### Volume per atom, net spin moment per atom and formation energy of crystals that contain copper: calculated values

Below are 7 crystals that contain copper. Their volume per atom, net spin moment per atom and formation energy were computed at the PBE+U level with VASP 6.6.1. Note on the mass column: it comes from the formula alone, not from the calculations.

| crystal | volume per atom (Å³) | mean atomic mass (u) | net moment per atom (μB) | formation energy (eV/atom) |
|---|---|---|---|---|
| Cs2CrCuF6 (I4/mmm) | 18.24 | 49.5 | 0.000 | -2.718 |
| CsCoCuF5 (C2/c) | 16.63 | 43.8 | 0.000 | -2.369 |
| MnCu2F4 (P4_122) | 15.11 | 36.9 | 0.000 | -1.887 |
| Ba2Ni2CuO5 (Cmmm) | 15.48 | 53.6 | 0.000 | -1.758 |
| CrCoCuO4 (Cmcm) | 11.21 | 34.1 | 0.571 | -1.375 |
| VNi3Cu4O8 (R-3m) | 9.81 | 38.1 | 0.313 | -1.105 |
| Eu2Cu3P4 (Ibam) | 18.17 | 68.7 | 1.542 | -0.653 |

Look at the column for the volume per atom. Its largest entry, 18.24 Å³, is that of Cs2CrCuF6. Its smallest entry, 9.81 Å³, is that of VNi3Cu4O8. A tendency appears when we sort by the mean atomic mass. As the mean atomic mass becomes higher, the volume per atom mostly becomes larger. An example against the trend is Ba2Ni2CuO5 compared with Cs2CrCuF6. With 53.6 u against 49.5 u, Ba2Ni2CuO5 has the higher mean atomic mass. Its volume per atom, however, is smaller: 15.48 Å³ against 18.24 Å³.

A calculation like this cannot settle whether a crystal can be made. Several of the crystals here exist only on paper.